### Computed mean nearest-neighbour distance and surface energy for films that contain germanium

This brief covers 14 films that contain germanium. Their mean nearest-neighbour distance and surface energy, as listed in the table, were calculated with PET-OMat-S in UPET.

```
crystal         crystal structure    film  mean nearest-neighbour distance (Å)  surface energy (J/m²)
RuGeS(100)                 Pmn2_1   7.4 Å                                2.342                  1.237
WMoSi2Ge2(110)               C2/m   6.0 Å                                2.577                  1.724
TiNiGe2(110)               Pmn2_1   9.8 Å                                2.440                  0.681
Ni3Ge2(11-20)               P-6m2   5.8 Å                                2.378                  1.216
Si2GeC(11-20)                 R3m   6.9 Å                                2.009                  0.529
LaIrGe3(100)                 I4mm   8.9 Å                                2.598                  0.920
Ni4SiGe(010)               Pmn2_1   5.0 Å                                2.312                  1.787
ScGe(001)                    Cmcm  11.2 Å                                2.678                  1.163
MgGeN2(100)                Pna2_1  11.1 Å                                1.881                  1.595
Mn3Ge(111)             Cu3Au type   4.1 Å                                2.532                  1.656
CaCo2Ge2(101)              I4/mmm  11.1 Å                                2.418                  1.345
MnFeGe4(100)                 I422   8.8 Å                                2.457                  1.269
Ge3C(11-20)                   R3m   5.5 Å                                2.100                  0.634
NiPdSiGe(100)              Pmn2_1   6.8 Å                                2.339                  1.220
```

Comparing surface energy with mean nearest-neighbour distance across the table reveals no clear trend. The mean nearest-neighbour distance ranges from 1.881 Å for MgGeN2(100) to 2.678 Å for ScGe(001).